Here we look at 9 point defects in crystals that contain vanadium. Their gap between filled and empty levels and maximum atomic spin moment were calculated with r2SCAN in the unnamed plane-wave code and are given in the table. Before these calculations, the structures were relaxed with a different method, PBE.

| crystal | crystal structure | defect | gap between filled and empty levels (eV) | max. spin moment of an atom (μB) |
|---|---|---|---|---|
| VCoSi | half-Heusler | Si-on-V antisite, cell of 24 atoms | 0.000 | 0.10 |
| V2MoO8 | – | Ti-doped, sheet, cell of 33 atoms | 0.201 | 0.42 |
| Sr2ScVO6 | I4/m | Sc-on-Sr antisite, cell of 30 atoms | 0.000 | 0.56 |
| V2ZnO6 | C2 | O vacancy (site 3 of 3), cell of 35 atoms | 0.000 | 0.66 |
| NbVZnCdO7 | P1 | Al-doped, cell of 44 atoms | 0.580 | 0.68 |
| BiVO4 | Pbcn | O vacancy (2-fold site), cell of 47 atoms | 0.400 | 0.71 |
| Sr2VGaO6 | Fm-3m | Cl-doped, cell of 40 atoms | 0.525 | 0.76 |
| TiVP4O14 | P1 | V-on-P antisite (site 2 of 4), cell of 40 atoms | 0.772 | 0.81 |
| V2Mn2O7 | C2/m | V vacancy, cell of 32 atoms | 0.980 | 4.10 |

As a rule of thumb for this table, the maximum atomic spin moment is larger in crystals whose gap between filled and empty levels is larger. Ti-doped V2MoO8 and the O vacancy in V2ZnO6 go against this. Although Ti-doped V2MoO8 has the larger gap between filled and empty levels of the two, 0.201 eV against 0.000 eV, its maximum atomic spin moment is smaller, 0.42 μB against 0.66 μB.